### Results for crystals that contain phosphorus: longitudinal speed of sound, Young's modulus and formation energy

We calculated longitudinal speed of sound, Young's modulus and formation energy for 13 crystals that contain phosphorus. The runs used PBEsol in GPAW. Results are in the table.

```json
[
  {"crystal": "Rb2Mg2SbP", "structure": "P4mm", "longitudinal speed of sound (km/s)": 3.7, "Young's modulus (GPa)": 40, "formation energy (eV/atom)": -0.5894},
  {"crystal": "YPS4", "structure": "I-4", "longitudinal speed of sound (km/s)": 4.1, "Young's modulus (GPa)": 42, "formation energy (eV/atom)": -0.9397},
  {"crystal": "Y4P2Se3", "structure": "P-6m2", "longitudinal speed of sound (km/s)": 4.3, "Young's modulus (GPa)": 52, "formation energy (eV/atom)": -1.3937},
  {"crystal": "In3AgP2Te2", "structure": "P-4m2", "longitudinal speed of sound (km/s)": 3.9, "Young's modulus (GPa)": 54, "formation energy (eV/atom)": -0.1990},
  {"crystal": "In3As2P", "structure": "C222_1", "longitudinal speed of sound (km/s)": 4.3, "Young's modulus (GPa)": 73, "formation energy (eV/atom)": -0.2079},
  {"crystal": "InP", "structure": "wurtzite", "longitudinal speed of sound (km/s)": 4.8, "Young's modulus (GPa)": 83, "formation energy (eV/atom)": -0.2191},
  {"crystal": "Al2InAsP2", "structure": "Imm2", "longitudinal speed of sound (km/s)": 5.8, "Young's modulus (GPa)": 98, "formation energy (eV/atom)": -0.4101},
  {"crystal": "AlInP2", "structure": "R3m", "longitudinal speed of sound (km/s)": 5.9, "Young's modulus (GPa)": 98, "formation energy (eV/atom)": -0.3780},
  {"crystal": "Li4Zn4As3P", "structure": "P-43m", "longitudinal speed of sound (km/s)": 5.2, "Young's modulus (GPa)": 112, "formation energy (eV/atom)": -0.5024},
  {"crystal": "Be2SiGeAs2P2", "structure": "P1", "longitudinal speed of sound (km/s)": 6.6, "Young's modulus (GPa)": 148, "formation energy (eV/atom)": -0.2558},
  {"crystal": "Be2SiGeAsP3", "structure": "P1", "longitudinal speed of sound (km/s)": 7.2, "Young's modulus (GPa)": 155, "formation energy (eV/atom)": -0.2934},
  {"crystal": "AlB2AsP2", "structure": "I-4m2", "longitudinal speed of sound (km/s)": 8.4, "Young's modulus (GPa)": 213, "formation energy (eV/atom)": -0.1719},
  {"crystal": "TiCoP", "structure": "half-Heusler", "longitudinal speed of sound (km/s)": 7.8, "Young's modulus (GPa)": 282, "formation energy (eV/atom)": -1.0936}
]
```

The longitudinal speed of sound of AlB2AsP2 is the highest in the set (8.4 km/s). The longitudinal speed of sound of Rb2Mg2SbP is the lowest (3.7 km/s). The trend is positive. Crystals whose Young's modulus is higher usually show a higher longitudinal speed of sound. Li4Zn4As3P and AlInP2 do not fit. With 112 GPa against 98 GPa, Li4Zn4As3P has the higher Young's modulus. Its longitudinal speed of sound, 5.2 km/s, is nonetheless lower than that of AlInP2, 5.9 km/s.